Here are 16 films that contain oxygen. For each I give the minimum direct gap, electron affinity and ionisation energy as I calculated them at the LDA level with Quantum ESPRESSO. I should mention that the geometries were relaxed beforehand with PBEsol.

```
crystal           crystal structure                    film  minimum direct gap (eV)  electron affinity (eV)  ionisation energy (eV)
K2HgO2(100)                  I4/mmm                   7.8 Å                      1.4                   1.732                     3.2
Zr3Hf3Se4O8(001)                  –  8 Å, Se at the surface                      1.4                   5.197                     6.6
Na2O(111)              antifluorite                  19.2 Å                      1.7                   1.682                     3.4
Zr3S2O4(100)                      –   8 Å, S at the surface                      1.7                   5.490                     6.7
Zr3Se2O4(100)                     –  8 Å, Se at the surface                      1.9                   4.847                     6.6
SrTiO3(100)                  I4/mcm                  11.0 Å                      2.5                   4.111                     6.6
NaYSO(11-20)                   P3m1                   6.4 Å                      2.7                   2.434                     4.9
HfTiO4(010)                P2_12_12                  10.1 Å                      2.8                   4.248                     7.1
SiGeO4(010)                  P2_1/c                   8.6 Å                      2.9                   5.801                     8.7
Ga2O3(0001)                    R-3c                   9.0 Å                      2.9                   4.382                     7.2
LaYO3(010)                        –  8 Å, La at the surface                      3.2                   1.649                     4.6
Al2O3(11-20)                   R-3c                   9.6 Å                      3.2                   4.033                     7.3
SiO2(0001)                   P3_121                   5.5 Å                      3.6                   5.066                     8.5
RbTcO4(001)                  I4_1/a                   6.5 Å                      3.6                   4.093                     7.7
ZrO2(100)                  P4_2/mnm                   9.7 Å                      4.0                   3.929                     7.9
HfO2(100)                    rutile                  12.0 Å                      4.1                   4.031                     8.0
```

As far as I can see, ionisation energy and minimum direct gap tend to rise together here. One case that goes against this is Zr3S2O4(100) and LaYO3(010): Zr3S2O4(100) has the higher ionisation energy of the two (6.7 eV against 4.6 eV), yet its minimum direct gap of 1.7 eV is smaller than the 3.2 eV of LaYO3(010).